For 13 crystals of three elements, the elastic constant C33 and elastic constant C11 were calculated with LDA. The calculations were done in SIESTA 5.4.2. The table shows the results.

| crystal | structure | C33 (GPa) | C11 (GPa) |
|---|---|---|---|
| LiIn3O2 | R-3m | 76.36 | 67.9 |
| InAlN2 | P3m1 | 344.22 | 263.6 |
| ReTeS | R3m | 76.10 | 146.6 |
| LiGaS2 | P3m1 | 72.19 | 88.8 |
| Al6Ni2Ru | P-3m1 | 189.54 | 188.5 |
| LiTaO2 | P6_3/mmc | 263.84 | 507.8 |
| ZrTiSe4 | P-3m1 | 67.85 | 119.1 |
| Zn2BiBr | R3m | 42.30 | 58.0 |
| InBP2 | P-4m2 | 208.25 | 184.7 |
| NaAuSe | P6_3/mmc | 34.40 | 126.8 |
| Sn3Te2Se | P-3m1 | 76.63 | 97.0 |
| ZnGeSe | P3m1 | 118.28 | 112.8 |
| Cd3SeS2 | P-3m1 | 128.22 | 135.7 |

The elastic constant C33 ranges from 34.40 GPa for NaAuSe to 344.22 GPa for InAlN2. In most cases, a higher elastic constant C11 goes with a higher elastic constant C33. One exception can be seen when NaAuSe is compared with LiIn3O2. NaAuSe has the higher elastic constant C11, 126.8 GPa against 67.9 GPa. But its elastic constant C33 is lower, 34.40 GPa against 76.36 GPa. Likewise, ReTeS and ZnGeSe go against the tendency. The elastic constant C11 is higher for ReTeS (146.6 GPa) than for ZnGeSe (112.8 GPa). The elastic constant C33 of ReTeS (76.10 GPa) is nevertheless lower than that of ZnGeSe (118.28 GPa). The 3 crystals that contain indium have a mean elastic constant C33 of 209.61 GPa. The other crystals have a mean elastic constant C33 of 106.93 GPa.